Data for films with (111) faces: surface energy, ionisation energy, electron affinity and mean nearest-neighbour distance

Listed below are 10 films with (111) faces with their surface energy, ionisation energy, electron affinity and mean nearest-neighbour distance. All values were computed with PBEsol using VASP.

| crystal | crystal structure | film | surface energy (J/m²) | ionisation energy (eV) | electron affinity (eV) | mean nearest-neighbour distance (Å) |
|---|---|---|---|---|---|---|
| Mg2Si(111) | antifluorite | 3.7 Å | 0.72 | 3.6 | 2.82 | 2.695 |
| Cs2TeI6(111) | Fm-3m | 6.7 Å | 0.06 | 5.8 | 4.12 | 3.145 |
| Cs2SnI6(111) | Fm-3m | 20.0 Å | 0.06 | 5.6 | 5.46 | 3.121 |
| Mg2Sn(111) | antifluorite | 7.8 Å | 0.52 | 3.6 | 3.11 | 2.859 |
| K2S(111) | antifluorite | 8.5 Å | 0.19 | 3.3 | 1.14 | 3.175 |
| Cu2O(111) | Pn-3m | 4.9 Å | 0.91 | 5.2 | 4.45 | 1.824 |
| PbF2(111) | fluorite | 17.0 Å | 0.23 | 6.6 | 2.46 | 2.490 |
| Mg2Pb(111) | antifluorite | 4.0 Å | 0.53 | 3.6 | 3.54 | 2.916 |
| Na2Te(111) | antifluorite | 8.4 Å | 0.20 | 4.2 | 2.00 | 3.099 |
| CaF2(111) | fluorite | 12.5 Å | 0.42 | 8.1 | 1.28 | 2.342 |

Within the table, the 3 crystals that contain magnesium show a mean surface energy of 0.59 J/m², compared with 0.30 J/m² for those that do not. A larger mean nearest-neighbour distance mostly goes with a lower surface energy in these crystals. A deviation: Mg2Pb(111) has mean nearest-neighbour distance 2.916 Å and surface energy 0.53 J/m², while PbF2(111) has mean nearest-neighbour distance 2.490 Å and surface energy 0.23 J/m². Although the mean nearest-neighbour distance of Mg2Pb(111) is larger, its surface energy is higher. A further exception is Mg2Si(111). Its mean nearest-neighbour distance of 2.695 Å is larger than the 2.342 Å of CaF2(111), yet its surface energy of 0.72 J/m² is higher than the 0.42 J/m² of CaF2(111).